The table below gives the formation energy, mean nearest-neighbour distance and minimum direct gap of 7 crystals that contain selenium, calculated with PBEsol in GPAW.

| crystal | formation energy (eV/atom) | mean nearest-neighbour distance (Å) | minimum direct gap (eV) |
|---|---|---|---|
| Mg3Se2S (P3m1) | -1.275 | 2.5055 | 2.6 |
| Rb2SeI3Cl3 (R3m) | -1.038 | 2.8090 | 1.5 |
| Mg2Zn4Se3S3 (P3m1) | -0.895 | 2.3937 | 1.6 |
| NaLiSe2 (P6_3/mmc) | -0.813 | 2.6779 | 0.5 |
| Na2Ga2Te3Se (Fmm2) | -0.628 | 2.7468 | 0.5 |
| CdPb2SeS2 (P-3m1) | -0.523 | 2.8582 | 0.6 |
| ZnCu2SiSe4 (I-42m) | -0.381 | 2.3528 | 0.4 |

There is a general tendency for the minimum direct gap to be smaller where the formation energy is higher. For CdPb2SeS2 and NaLiSe2 the tendency is reversed. The formation energy is -0.523 eV/atom for CdPb2SeS2 and -0.813 eV/atom for NaLiSe2, while the minimum direct gap is 0.6 eV and 0.5 eV, so that the minimum direct gap of CdPb2SeS2 is larger despite its higher formation energy. In the table, ZnCu2SiSe4 has the highest formation energy and Mg3Se2S the lowest formation energy, with values of -0.381 eV/atom and -1.275 eV/atom respectively.